# Crystals of space group Cm: calculated net spin moment per atom and formation energy

This table lists 6 crystals of space group Cm together with their net spin moment per atom and formation energy, each computed with rev-vdW-DF2 as implemented in VASP.

```
crystal     net moment per atom (μB)  formation energy (eV/atom)
CrFeBr4                         1.31                      -0.711
Mn2P2Te3S3                      0.90                      -0.173
FeCuI4                          0.60                      -0.366
MnMoAs2Cl2                      0.42                      -0.407
MgCuO2                          0.25                      -1.604
Mn2P2Se3S3                      0.00                      -0.339
```

Within this set, the net spin moment per atom shows no evident dependence on the formation energy. Values of the formation energy range from -1.604 eV/atom for MgCuO2 to -0.173 eV/atom for Mn2P2Te3S3. A mean formation energy of -0.306 eV/atom is obtained for the 3 crystals that contain manganese, as opposed to -0.894 eV/atom for the rest of the set.